## Distance to the site's neighbours and change in volume per atom for a set of point defects in crystals that contain silicon

This table holds calculated distance to the site's neighbours and change in volume per atom for 16 point defects in crystals that contain silicon. The method is CHGNet 0.3.0, the program the chgnet package.

```
crystal     crystal structure                                             defect  mean distance to neighbours (Å)  change in volume (%)
Co2NiSi6               I4/mmm                         Sn-doped, cell of 36 atoms                            2.493                 2.905
Si5Ge3                     Cm                                           8.33% Al                            2.507                 0.253
Si6Ge5C                    Cm                                            6.67% P                            2.307                -0.885
Al2CuSiN4               P-6m2                         Ni-doped, cell of 32 atoms                            1.795                -0.635
CoNiPt2Si4                 Pm  12.5% Ag, +0.5% biaxial strain in the (001) plane                            2.679                 0.773
Si3C                     C2/m                                            12.5% B                            1.583                 1.040
LaNbSi2O8               I-4m2                         Fe-doped, cell of 48 atoms                            1.833                 1.290
HfPdSi                   Pnma                                           12.5% As                            2.711                 0.662
SiS2                    I-42d                                           6.25% As                            2.340                 1.033
Si2GeN4                P2_1/m                                            12.5% C                            1.794                 1.818
SiGeSn                   P3m1                         Ga-doped, cell of 24 atoms                            2.441                -1.948
TaSi2                    Fddd                                             25% Zr                            2.921                 3.030
Si4Ge                     R3m                                           16.7% Ga                            2.455                 0.198
Si9Sn                   I-4m2                         Ga-doped, cell of 50 atoms                            2.445                -1.104
Co2PdSi6                P-3m1                         Cu-doped, cell of 36 atoms                            2.452                -0.573
Si2N2O                 Cmc2_1                          F-doped, cell of 30 atoms                            1.762                 1.325
```

The change in volume per atom is largest for TaSi2 with 25% Zr and smallest for Ga-doped SiGeSn, at 3.030 % and -1.948 %. No clear link between distance to the site's neighbours and change in volume per atom appears in these data. Sn-doped Co2NiSi6 and Ga-doped Si9Sn have nearly the same distance to the site's neighbours, 2.493 Å and 2.445 Å, but clearly different changes in volume per atom, 2.905 % and -1.104 %.